**Crystals of space group Fm-3m, calculated volume per atom, density and band gap**

Calculated values (r2SCAN, GPAW) of the volume per atom, density and band gap are listed for 8 crystals of space group Fm-3m. The mean atomic mass follows directly from the formula and was not calculated.

```
crystal    volume per atom (Å³)  density (g/cm³)  mean atomic mass (u)  band gap (eV)
MgV2O6                   11.081             3.70                 24.69            0.2
Ga6Mo                    16.923             7.21                 73.47            0.0
Ba2TiTaO6                13.376             7.44                 59.95            0.0
MgCd2TeO6                11.593             6.77                 47.27            0.7
LaI3                     35.055             6.15                129.90            1.6
Ba2TiRuO6                12.810             6.74                 51.96            0.0
Na2LiTlF6                13.800             4.47                 37.13            4.1
AsF3                      9.689             5.65                 32.98            2.7
```

Average band gap of the 4 crystals that contain oxygen: 0.2 eV. Of the others: 2.1 eV. Crystals with a larger band gap mostly have a lower density. Counterexample: LaI3 and MgV2O6. Band gap: 1.6 eV and 0.2 eV. Density: 6.15 g/cm³ and 3.70 g/cm³. So LaI3 has the larger band gap and yet the higher density.